Here we compare 10 oxygen-doped crystals. We calculate their change in volume per atom, substitution energy and distance to the site's neighbours with MACE-MPA-0, using MACE.

| crystal | crystal structure | defect | change in volume (%) | substitution energy (eV) | mean distance to neighbours (Å) |
|---|---|---|---|---|---|
| MgRh6P4 | P-6m2 | O-doped, cell of 33 atoms | 0.30 | 3.645 | 2.6279 |
| Cu2GeS3 | Imm2 | O-doped, cell of 30 atoms | -0.45 | -0.905 | 2.4858 |
| Zr2NbN3 | P-3m1 | O-doped, cell of 24 atoms | 0.48 | -1.615 | 2.3730 |
| ZrHfTiN3 | Imm2 | O-doped, cell of 30 atoms | 0.45 | -1.604 | 2.3518 |
| YSc3AlN5 | R3m | O-doped, cell of 30 atoms | -0.60 | -3.485 | 2.3502 |
| Hf2SnC | P6_3/mmc | O-doped, cell of 32 atoms | -0.20 | -2.315 | 2.3316 |
| TaC | WC type | O-doped, cell of 36 atoms | 0.21 | -2.209 | 2.3149 |
| Ti5C2N3 | C2/m | O-doped, cell of 30 atoms | -0.24 | -3.525 | 2.1982 |
| GaInN2 | R3m | O-doped, cell of 28 atoms | 0.23 | -2.918 | 2.1665 |
| ScAl2GaN4 | Pm | O-doped, +3% biaxial strain in the (010) plane, cell of 32 atoms | 0.07 | -2.330 | 2.1054 |

O-doped MgRh6P4 has the largest distance to the site's neighbours in the table, 2.6279 Å, and O-doped ScAl2GaN4 has the smallest distance to the site's neighbours, 2.1054 Å. On the whole, the crystals with the higher substitution energy also have the larger distance to the site's neighbours. The tendency fails for O-doped TaC against O-doped YSc3AlN5: the substitution energy of O-doped TaC is higher (-2.209 eV versus -3.485 eV), and still its distance to the site's neighbours is smaller (2.3149 Å versus 2.3502 Å). Another exception appears when we compare O-doped ScAl2GaN4 with O-doped Ti5C2N3. Although O-doped ScAl2GaN4 shows the higher substitution energy (-2.330 eV against -3.525 eV for O-doped Ti5C2N3), its distance to the site's neighbours is smaller, with 2.1054 Å against 2.1982 Å. The mean distance to the site's neighbours comes to 2.2575 Å for the 6 crystals that contain nitrogen, against 2.4400 Å for the rest.

These are neutral defects. Their energies use the pure elements as the reservoir for exchanged atoms.